The following table contains calculated values: the Poisson's ratio, volume per atom and shear modulus of 8 crystals that contain beryllium, obtained with r2SCAN in VASP.

| crystal | Poisson's ratio | volume per atom (Å³) | shear modulus (GPa) |
|---|---|---|---|
| Be6BiAsP2 (Fmm2) | 0.2075 | 15.105 | 60 |
| BeO (rock salt) | 0.2517 | 5.952 | 156 |
| BeSnSb2 (I-42d) | 0.2285 | 28.259 | 34 |
| Mn3BeSe4 (P-43m) | 0.3325 | 23.461 | 23 |
| MnBe3Se4 (P-43m) | 0.2772 | 19.201 | 38 |
| Be2Ge (antifluorite) | 0.2267 | 12.831 | 65 |
| Be2SiGeAsP3 (P1) | 0.1951 | 17.610 | 70 |
| Be2SiSnSb4 (I-4) | 0.2238 | 26.455 | 38 |

The volume per atom is largest for BeSnSb2, at 28.259 Å³, and smallest for BeO, at 5.952 Å³. The shear modulus and the volume per atom tend to move in opposite directions: where the shear modulus is higher, the volume per atom is usually smaller. Compare BeSnSb2 with Mn3BeSe4. The shear modulus is higher for BeSnSb2 (34 GPa, against 23 GPa), while the volume per atom of BeSnSb2 is larger (28.259 Å³, against 23.461 Å³).